### Computed density and mean nearest-neighbour distance for crystals of space group Imm2

We calculated the density and mean nearest-neighbour distance of 14 crystals of space group Imm2 with LDA, using SIESTA 5.4.2. The results are given in the table. Mean atomic masses are taken from the formulas, not from the calculations.

```json
[
  {"crystal": "KAlRu2O6", "density (g/cm³)": 5.8, "mean atomic mass (u)": 36.4, "mean nearest-neighbour distance (Å)": 1.9046},
  {"crystal": "Si5Sn", "density (g/cm³)": 3.3, "mean atomic mass (u)": 43.2, "mean nearest-neighbour distance (Å)": 2.3804},
  {"crystal": "Al2BAs3", "density (g/cm³)": 4.2, "mean atomic mass (u)": 48.3, "mean nearest-neighbour distance (Å)": 2.2095},
  {"crystal": "ZrHf2TiO8", "density (g/cm³)": 7.4, "mean atomic mass (u)": 52.0, "mean nearest-neighbour distance (Å)": 1.9946},
  {"crystal": "Zn3SeS2", "density (g/cm³)": 4.7, "mean atomic mass (u)": 56.5, "mean nearest-neighbour distance (Å)": 2.3261},
  {"crystal": "TaNbN2", "density (g/cm³)": 12.0, "mean atomic mass (u)": 75.5, "mean nearest-neighbour distance (Å)": 2.1938},
  {"crystal": "Ge5Sn", "density (g/cm³)": 5.4, "mean atomic mass (u)": 80.3, "mean nearest-neighbour distance (Å)": 2.4813},
  {"crystal": "Ga3Sb2P", "density (g/cm³)": 5.3, "mean atomic mass (u)": 80.6, "mean nearest-neighbour distance (Å)": 2.4493},
  {"crystal": "In3As2N", "density (g/cm³)": 6.1, "mean atomic mass (u)": 84.7, "mean nearest-neighbour distance (Å)": 2.3221},
  {"crystal": "NbW2MoSe8", "density (g/cm³)": 8.3, "mean atomic mass (u)": 99.0, "mean nearest-neighbour distance (Å)": 2.5389},
  {"crystal": "Re2TeS3", "density (g/cm³)": 9.0, "mean atomic mass (u)": 99.4, "mean nearest-neighbour distance (Å)": 2.4285},
  {"crystal": "VNiPt", "density (g/cm³)": 13.7, "mean atomic mass (u)": 101.6, "mean nearest-neighbour distance (Å)": 2.5477},
  {"crystal": "MnZnCdTe3", "density (g/cm³)": 5.6, "mean atomic mass (u)": 102.6, "mean nearest-neighbour distance (Å)": 2.6737},
  {"crystal": "Nb3WTe8", "density (g/cm³)": 8.1, "mean atomic mass (u)": 123.6, "mean nearest-neighbour distance (Å)": 2.7565}
]
```

At 2.7565 Å, the mean nearest-neighbour distance of Nb3WTe8 is the largest in the set. The mean nearest-neighbour distance of KAlRu2O6 is the smallest, at 1.9046 Å. The mean atomic mass and the mean nearest-neighbour distance tend to rise together. Compare TaNbN2 and Si5Sn. The mean atomic mass is 75.5 u for TaNbN2 and 43.2 u for Si5Sn. The mean nearest-neighbour distance of TaNbN2, 2.1938 Å, is nevertheless smaller than that of Si5Sn, 2.3804 Å.